# Point defects in crystals that contain thallium: change in volume per atom and distance to the site's neighbours

The change in volume per atom and distance to the site's neighbours given here for 16 point defects in crystals that contain thallium are computed values. They come from PET-OMAD-S calculations carried out with UPET 0.3.1.

| crystal | crystal structure | defect | change in volume (%) | mean distance to neighbours (Å) |
|---|---|---|---|---|
| TlBAsP | R3m | 25% Ge | -2.09 | 2.173 |
| InTlP2 | Cm | Si-doped, −2% biaxial strain in the (11-20) plane, cell of 36 atoms | -0.87 | 2.306 |
| TlNi2S2 | I4/mmm | Se-doped, cell of 25 atoms | 1.02 | 2.372 |
| AlTlAsP | Pmm2 | Si-doped, cell of 32 atoms | 0.51 | 2.502 |
| TlMo6Se8 | R-3 | Br-doped, cell of 30 atoms | 0.81 | 2.550 |
| LiTlNi2 | P6_3/mmc | Ag-doped, cell of 24 atoms | 1.50 | 2.551 |
| TlAgTe | Pnma | As-doped, cell of 24 atoms | -2.76 | 2.636 |
| TlBiSeS | R3m | Pt-doped, cell of 28 atoms | -2.26 | 2.739 |
| ScTlS2 | P6_3/mmc | Ca-doped, cell of 32 atoms | -1.52 | 2.947 |
| Zr3Tl | Pm-3n | Au-doped, cell of 32 atoms | -0.86 | 3.051 |
| Lu2TlAg | Heusler | 25% Au | -0.30 | 3.092 |
| Tl2BiSbTe4 | P-1 | Cd-doped, cell of 32 atoms | -1.67 | 3.123 |
| LiTlGe | P6_3mc | 25% Sn | 1.05 | 3.129 |
| Li6Tl5Cd | P3m1 | Sn-doped, cell of 36 atoms | -0.03 | 3.130 |
| CaTl | CsCl type | 6.25% Hf | -1.83 | 3.163 |
| InTl | R-3m | 6.25% Cd | -0.79 | 3.319 |

No clear trend links the distance to the site's neighbours to the change in volume per atom here. LiTlGe with 25% Sn and CaTl with 6.25% Hf are almost equal in distance to the site's neighbours. They are far apart in change in volume per atom: 1.05 % against -1.83 %. Their values of distance to the site's neighbours are 3.129 Å and 3.163 Å. Averaged over the 3 crystals that contain phosphorus, the distance to the site's neighbours is 2.327 Å. Averaged over the rest, it is 2.908 Å. Of all crystals listed, InTl with 6.25% Cd has the largest distance to the site's neighbours (3.319 Å). TlBAsP with 25% Ge has the smallest distance to the site's neighbours (2.173 Å).